# Summary: elastic constant C12 and mean nearest-neighbour distance of crystals that contain oxygen

Using SevenNet with SevenNet-l3i5, I calculated the elastic constant C12 and mean nearest-neighbour distance of 9 crystals that contain oxygen, and these are the values.

| crystal | structure | C12 (GPa) | mean nearest-neighbour distance (Å) |
|---|---|---|---|
| LaTa2AgO7 | P4/mmm | 8 | 2.1196 |
| Li6AsPO8 | P23 | 36 | 1.7980 |
| CdCu2SnO4 | P-3m1 | 63 | 1.9347 |
| BaSr2Ti3O9 | P-3m1 | 99 | 2.1450 |
| Mg3AlInO6 | R3m | 104 | 1.9651 |
| ZrHfPb2O6 | P4/mmm | 133 | 2.2553 |
| ZrTiSn2O6 | P4/mmm | 138 | 2.1689 |
| Ta2CdO6 | P4_2/mnm | 155 | 2.0333 |
| MgAl4CuO8 | F-43m | 167 | 1.9377 |

Across these crystals, the elastic constant C12 shows no clear dependence on the mean nearest-neighbour distance. The largest mean nearest-neighbour distance I found is that of ZrHfPb2O6 (2.2553 Å). The smallest mean nearest-neighbour distance is that of Li6AsPO8 (1.7980 Å). For CdCu2SnO4 the mean nearest-neighbour distance is 1.9347 Å and the elastic constant C12 63 GPa. For MgAl4CuO8 the mean nearest-neighbour distance is similar at 1.9377 Å, but the elastic constant C12 is clearly different at 167 GPa.